# Screening of oxygen vacancies: outward shift of the neighbours, defect formation energy and gap between filled and empty levels

Listed below are the outward shift of the neighbours, defect formation energy and gap between filled and empty levels of 8 oxygen vacancies, as obtained from calculations at the PBE level with VASP 6.6.1.

| crystal | crystal structure | defect | mean outward shift of neighbours (Å) | defect formation energy (eV) | gap between filled and empty levels (eV) |
|---|---|---|---|---|---|
| TiGa2O5 | C2/c | O vacancy (site 3 of 3), cell of 31 atoms | 0.0 | 4.8 | 1.14 |
| CsAlO2 | Fd-3m | O vacancy, cell of 31 atoms | −0.1 | 6.2 | 2.94 |
| ZnO | P4_2/mnm | O vacancy, cell of 31 atoms | −0.2 | 0.9 | 1.68 |
| K2NaNb3O9 | P3m1 | O vacancy (site 3 of 3), cell of 29 atoms | 0.3 | 4.9 | 0.00 |
| TiSnPb2O6 | Amm2 | O vacancy (next to 2 Ti), cell of 29 atoms | 0.2 | 4.5 | 0.46 |
| MgO | Pm-3n | O vacancy, cell of 23 atoms | 0.0 | 0.7 | 1.94 |
| HfO2 | I4_1/amd | O vacancy, cell of 29 atoms | 0.0 | 6.7 | 1.37 |
| Si2GeSnO8 | C2 | O vacancy (site 2 of 4), cell of 23 atoms | −0.1 | 3.3 | 3.35 |

In the majority of cases, the crystals of larger outward shift of the neighbours are those of smaller gap between filled and empty levels. An exception is the O vacancy in CsAlO2. Its outward shift of the neighbours (−0.1 Å) is larger than that of the O vacancy in ZnO (−0.2 Å), yet its gap between filled and empty levels, 2.94 eV, is larger than the 1.68 eV of the O vacancy in ZnO. Among the crystals in the table, the O vacancy in K2NaNb3O9 has the largest outward shift of the neighbours, at 0.3 Å, and the O vacancy in ZnO has the smallest outward shift of the neighbours, at −0.2 Å.

Defect energies are given for neutral defects, taking the pure elements as the source and sink of exchanged atoms.